## Crystals of space group R3 that contain oxygen: shear modulus, mean nearest-neighbour distance and Debye temperature

We calculated the shear modulus, mean nearest-neighbour distance and Debye temperature of 6 crystals of space group R3 that contain oxygen with MACE-MPA-0. The calculations used MACE. The table gives the results. Mean atomic masses are taken from the formula alone.

| crystal | shear modulus (GPa) | mean nearest-neighbour distance (Å) | elastic Debye temperature (K) | mean atomic mass (u) |
|---|---|---|---|---|
| Ti3AlO6 | 58.82 | 1.9509 | 570 | 27 |
| Al2SiSnO6 | 61.34 | 1.8940 | 549 | 30 |
| LuAl2InO6 | 88.69 | 1.9529 | 540 | 44 |
| MgCdGe2O6 | 72.84 | 1.9505 | 533 | 38 |
| Li16TaNbP8O | 30.08 | 2.3513 | 455 | 24 |
| NaTa2AgO6 | 70.12 | 2.0781 | 427 | 59 |

The shear modulus ranges from 30.08 GPa for Li16TaNbP8O to 88.69 GPa for LuAl2InO6. Crystals with a higher shear modulus tend to have a higher mean atomic mass. An exception is LuAl2InO6. Its shear modulus of 88.69 GPa is higher than the 70.12 GPa of NaTa2AgO6. Its mean atomic mass of 44 u is lower than the 59 u of NaTa2AgO6. Some of these crystals exist only on paper. The calculations do not show whether all of them can be made.